## Data set on single layers: band gap, electron affinity and ionisation energy

The table below lists the band gap, electron affinity and ionisation energy of 11 single layers, as calculated with PBE+D3(BJ) in PySCF. These calculations start from structures relaxed with a different method, PBEsol.

| crystal | band gap (eV) | electron affinity (eV) | ionisation energy (eV) |
|---|---|---|---|
| GeSnSe3S | 0.3 | 5.7 | 6.0 |
| GeSnS4 | 1.0 | 5.7 | 6.7 |
| GeSnSe4 | 0.3 | 5.6 | 5.9 |
| BiSbTeSe2 | 0.9 | 4.8 | 5.7 |
| SbAsTeSe2 | 0.5 | 4.8 | 5.3 |
| AlBSb2 | 0.7 | 4.1 | 4.8 |
| CdCl2 | 4.1 | 3.9 | 8.0 |
| CdBr2 | 3.5 | 3.8 | 7.3 |
| CdI2 | 2.6 | 3.7 | 6.3 |
| AlBP2 | 1.7 | 3.6 | 5.3 |
| AlBAs2 | 1.4 | 3.6 | 5.0 |

When the crystals are compared in pairs, the one with the larger electron affinity usually has the smaller band gap. This does not hold for CdCl2 compared with AlBAs2. With a larger electron affinity, 3.9 eV versus 3.6 eV, CdCl2 nonetheless has a larger band gap, 4.1 eV versus 1.4 eV. Similarly, the results for GeSnS4 and SbAsTeSe2 do not fit the tendency. With 5.7 eV and 4.8 eV, respectively, the electron affinity is larger for GeSnS4, but the band gap of GeSnS4, 1.0 eV, is larger than that of SbAsTeSe2, 0.5 eV.